Band gap and effective hole mass for a set of crystals that contain selenium

Listed here are band gap and effective hole mass for 9 crystals that contain selenium. They were obtained from calculations with VASP 6.6.1 at the PBE+D3(BJ) level. The calculations were performed on structures previously relaxed with PBEsol. Mean atomic masses follow from the formula of each crystal and are not results of the calculations.

| crystal | structure | band gap (eV) | mean atomic mass (u) | hole mass (mₑ) |
|---|---|---|---|---|
| ZnCdTeSe | Pmm2 | 0.7 | 96.09 | 0.171 |
| GeSnSe3S | P1 | 1.4 | 76.72 | 0.414 |
| Mg2Cd2Se3S | Cm | 1.6 | 67.80 | 0.443 |
| MgCdSeS | Cm | 1.6 | 61.94 | 0.447 |
| GeSeS | Pc | 1.8 | 61.22 | 0.530 |
| Mg2Cd2SeS3 | Cm | 1.9 | 56.07 | 0.603 |
| LiAgSe3C | Cc | 0.8 | 60.62 | 0.786 |
| NaLiSe2 | P-6m2 | 0.3 | 46.97 | 0.954 |
| ZnHgSe2O8 | Pm | 1.5 | 45.99 | 1.681 |

Crystals with a higher mean atomic mass tend to have a smaller effective hole mass, though not in every case. The tendency does not hold for LiAgSe3C compared with Mg2Cd2SeS3. With a higher mean atomic mass (60.62 u, against 56.07 u for Mg2Cd2SeS3), LiAgSe3C has a larger effective hole mass, 0.786 mₑ against 0.603 mₑ. The 4 crystals that contain cadmium have a mean effective hole mass of 0.416 mₑ. For the others the mean is 0.873 mₑ.

PBE+D3(BJ) generally gives band gaps below the measured ones. It is not shown here that all of these crystals are obtainable. Several may exist only on paper.